For 8 crystals of space group P4mm that contain oxygen, I calculated band gaps with HSE06 in PySCF 2.15.1, and the table collects them. The crystal structures had been relaxed with PBEsol before these calculations. Mean atomic masses are taken from the formulas rather than calculated.

| crystal | mean atomic mass (u) | band gap (eV) |
|---|---|---|
| TiPbTeO2 | 83 | 0.6 |
| SnPbO3 | 75 | 2.3 |
| TiPbSeO2 | 73 | 1.3 |
| PbZrO3 | 69 | 3.1 |
| TiPbSO2 | 64 | 1.5 |
| SrHfO3 | 63 | 5.3 |
| BaTiO3 | 47 | 3.2 |
| SrTiO3 | 37 | 3.2 |

In general, a larger band gap goes with a lower mean atomic mass in this table. Compare SrHfO3 with SrTiO3: SrHfO3 has the larger band gap, 5.3 eV against 3.2 eV, while its mean atomic mass of 63 u is higher than the 37 u of SrTiO3. The band gap goes down steadily along TiPbSO2 1.5 eV, TiPbSeO2 1.3 eV, TiPbTeO2 0.6 eV, as one element moves down its group. For TiPbTeO2 the band gap is 0.6 eV, the smallest in the set, whereas SrHfO3 reaches 5.3 eV, the largest.